Here we summarize Stillinger-Weber calculations in LAMMPS 22 Jul 2025 of the elastic constant C11, bulk modulus, Debye temperature and lattice parameter a for 15 crystals of space group I-4m2.

| crystal | C11 (GPa) | bulk modulus (GPa) | elastic Debye temperature (K) | a (Å) |
|---|---|---|---|---|
| CdHg4Te5 | 65 | 42.37 | 147.02 | 4.57 |
| Hg5Te4Se | 66 | 43.97 | 142.58 | 4.51 |
| Hg5Te3Se2 | 68 | 45.66 | 147.27 | 4.46 |
| Zn3Hg2Te5 | 77 | 48.02 | 172.40 | 4.40 |
| ZnCd2Te2Se | 82 | 48.75 | 211.79 | 4.38 |
| Cd3TeS2 | 90 | 53.19 | 261.47 | 4.24 |
| Cd2HgSeS2 | 106 | 60.63 | 256.71 | 4.18 |
| Hg5Se2S3 | 93 | 61.01 | 186.11 | 4.20 |
| Cd4HgS5 | 116 | 62.47 | 298.85 | 4.13 |
| Zn3Te2Se | 109 | 66.65 | 247.91 | 4.20 |
| Zn5Te3Se2 | 116 | 70.17 | 257.75 | 4.18 |
| ZnHg2S3 | 118 | 74.58 | 211.44 | 4.03 |
| Zn2HgS3 | 118 | 76.74 | 239.91 | 3.94 |
| Zn5Te2SeS2 | 154 | 86.02 | 297.45 | 4.07 |
| Zn3TeS2 | 168 | 89.93 | 293.36 | 4.02 |

As a rule, the elastic constant C11 is higher where the bulk modulus is higher, with some exceptions. One exception is Hg5Se2S3, with a bulk modulus of 61.01 GPa and an elastic constant C11 of 93 GPa, compared with Cd2HgSeS2, with a bulk modulus of 60.63 GPa and an elastic constant C11 of 106 GPa. Its bulk modulus is higher, but its elastic constant C11 is lower. The elastic constant C11 is highest for Zn3TeS2, with 168 GPa, and lowest for CdHg4Te5, with 65 GPa. If we split the table, the 8 crystals that contain sulfur come to a mean elastic constant C11 of 120 GPa, compared with 83 GPa for the remaining ones.